Data set on crystals of space group Cm that contain carbon, with mean nearest-neighbour distance, density and formation energy

The values below were calculated, not measured. They cover mean nearest-neighbour distance, density and formation energy for 12 crystals of space group Cm that contain carbon and were obtained with PBEsol in VASP. The mean atomic mass was not calculated but followed from the formula.

<table>
<tr><th>crystal</th><th>mean atomic mass (u)</th><th>mean nearest-neighbour distance (Å)</th><th>density (g/cm³)</th><th>formation energy (eV/atom)</th></tr>
<tr><td>Si3Ge2Pb3C4</td><td>74.93</td><td>2.0765</td><td>7.2</td><td>0.71</td></tr>
<tr><td>Si4Ge2Sn3C5</td><td>48.13</td><td>2.0368</td><td>5.3</td><td>0.37</td></tr>
<tr><td>Si7GeSn2C2</td><td>44.22</td><td>2.1278</td><td>4.0</td><td>0.32</td></tr>
<tr><td>Sn9C</td><td>108.04</td><td>2.5801</td><td>6.0</td><td>0.29</td></tr>
<tr><td>CsRb3Pd2C4</td><td>65.02</td><td>2.1693</td><td>4.1</td><td>0.07</td></tr>
<tr><td>B4C</td><td>11.05</td><td>1.6092</td><td>2.6</td><td>-0.11</td></tr>
<tr><td>HfTa3NbC5</td><td>87.43</td><td>2.2130</td><td>12.5</td><td>-0.23</td></tr>
<tr><td>W3Mo2C5</td><td>80.35</td><td>2.1855</td><td>13.0</td><td>-0.23</td></tr>
<tr><td>TiNb2MoC2</td><td>58.94</td><td>2.1341</td><td>7.5</td><td>-0.52</td></tr>
<tr><td>TaW3C2N2</td><td>98.06</td><td>2.1820</td><td>15.8</td><td>-0.59</td></tr>
<tr><td>Ta2NbWMo2C3N3</td><td>75.72</td><td>2.1603</td><td>12.2</td><td>-0.64</td></tr>
<tr><td>HfTa6NbC4</td><td>117.09</td><td>2.1822</td><td>14.0</td><td>-0.64</td></tr>
</table>

Of the crystals listed, Sn9C had the largest mean nearest-neighbour distance, 2.5801 Å, and B4C the smallest mean nearest-neighbour distance, 1.6092 Å. Where the mean nearest-neighbour distance was larger, the mean atomic mass was mostly higher too. HfTa3NbC5 and HfTa6NbC4 did not fit the tendency. HfTa3NbC5 had the larger mean nearest-neighbour distance, 2.2130 Å against 2.1822 Å, and still the lower mean atomic mass, 87.43 u against 117.09 u. A further case was recorded for W3Mo2C5 and TaW3C2N2. Of the two, W3Mo2C5 had the larger mean nearest-neighbour distance, at 2.1855 Å against 2.1820 Å. Its mean atomic mass, however, was lower: 80.35 u for W3Mo2C5 against 98.06 u for TaW3C2N2. CsRb3Pd2C4 and HfTa6NbC4 had nearly the same mean nearest-neighbour distance (2.1693 Å and 2.1822 Å) but clearly different mean atomic mass: 65.02 u against 117.09 u.